Crystals of space group P2_1/c that contain oxygen: mean nearest-neighbour distance, density and band gap

The table below lists mean nearest-neighbour distance, density and band gap for 10 crystals of space group P2_1/c that contain oxygen, calculated with PBEsol in VASP.

```
crystal    mean nearest-neighbour distance (Å)  density (g/cm³)  band gap (eV)
Ba2TaBiO6                               2.1819              8.2            0.0
La2YScO6                                2.1722              6.0            4.2
Sr2TaBiO6                               2.1370              7.5            0.0
Ca2TaBiO6                               2.1011              6.8            0.0
NaLa2TaO6                               2.0962              7.0            4.0
HfSnO4                                  2.0649              8.1            2.5
HfTiO4                                  1.9683              7.1            2.2
GeTe2O6                                 1.8972              5.3            3.6
MgAlPO5                                 1.6506              2.7            5.1
Zn3P2O8                                 1.6405              4.0            3.6
```

The largest mean nearest-neighbour distance in the table is that of Ba2TaBiO6, at 2.1819 Å, and the smallest is that of Zn3P2O8, at 1.6405 Å. As a tendency, the crystals whose density is higher also show a larger mean nearest-neighbour distance. One departure from this concerns HfSnO4 and La2YScO6. Although the density of HfSnO4 is higher, at 8.1 g/cm³ against 6.0 g/cm³, its mean nearest-neighbour distance is smaller, at 2.0649 Å against 2.1722 Å. The tendency is broken by HfTiO4 and Ca2TaBiO6 as well. The density is higher for HfTiO4 (7.1 g/cm³) than for Ca2TaBiO6 (6.8 g/cm³), while the mean nearest-neighbour distance of HfTiO4 (1.9683 Å) is smaller than the mean nearest-neighbour distance of Ca2TaBiO6 (2.1011 Å). The mean nearest-neighbour distance grows at each step of the series Ca2TaBiO6 2.1011 Å, Sr2TaBiO6 2.1370 Å, Ba2TaBiO6 2.1819 Å, in which one element descends its group. Whether each of these crystals can actually be prepared is not established by such calculations. Some are known only as computed structures.